# A comparison of Fermi velocity and density of states near the Fermi level in crystals that contain tellurium

Using FLEUR MaX-R8.1 with LDA, the Fermi velocity and density of states near the Fermi level were calculated for 6 crystals that contain tellurium, and the results are collected in the table below. The crystal structures used here had been relaxed beforehand with a different method, r2SCAN.

| crystal | mean Fermi velocity (×10⁵ m/s) | DOS within 0.2 eV of the Fermi level (states/eV per atom) |
|---|---|---|
| BeTe (NiAs type) | 5.3 | 0.163 |
| PdTeSe (P3m1) | 5.7 | 0.443 |
| ZnTe (rock salt) | 6.5 | 0.537 |
| HgPbTe2 (R-3m) | 6.6 | 0.373 |
| MnTe (zinc blende) | 1.7 | 0.727 |
| AsTe (rock salt) | 14.8 | 0.546 |

Of the crystals in the table, AsTe has the highest Fermi velocity, at 14.8 ×10⁵ m/s, and MnTe has the lowest Fermi velocity, at 1.7 ×10⁵ m/s. The Fermi velocity and the density of states near the Fermi level do not seem to be related in any clear way for these crystals.